Calculations with rev-vdW-DF2 in VASP supplied the layer spacing and band gap shown here for 17 sheets that contain gallium.

\begin{tabular}{lrrr}
\hline
crystal & form & layer spacing (Å) & band gap (eV) \\
\hline
GaS & parallel, S over Ga & 7.74 & 2.05 \\
Ga4Se3S & 2 layers & 7.95 & 1.47 \\
GaSe & turned 180°, Se over a hollow & 7.98 & 1.32 \\
Ga2Se5 & 2 layers & 6.16 & 1.21 \\
Ga3InSe4 & 2 layers & 8.16 & 1.14 \\
Ga3In3Te2Se4 & 2 layers & 8.49 & 0.87 \\
Ga2InTeSe2 & 2 layers & 8.35 & 0.87 \\
Ga2TeSe & parallel, Se over a hollow & 8.24 & 0.80 \\
GaIn2SeS3 & 2 layers & 12.85 & 0.00 \\
AlGaO3 & 3 layers & 6.86 & 0.00 \\
Ga2GeTe4 & 2 layers & 13.27 & 0.00 \\
GaCuO2 & 2 layers & 11.36 & 0.00 \\
GaSbTeSe2 & 2 layers & 9.52 & 0.00 \\
GaAsTeSe2 & 2 layers & 9.49 & 0.00 \\
GaSb & turned 180°, Sb over Ga & 9.24 & 0.00 \\
Ga2FeS4 & 2 layers & 12.25 & 0.00 \\
GaGeBiTe4 & 2 layers & 13.48 & 0.00 \\
\hline
\end{tabular}

Across the table, layer spacing mostly falls as band gap increases, so a larger band gap tends to mean a smaller layer spacing. Ga3In3Te2Se4 and AlGaO3 run against this tendency: Ga3In3Te2Se4 has the larger band gap of the two (0.87 eV against 0.00 eV), yet its layer spacing is larger (8.49 Å against 6.86 Å).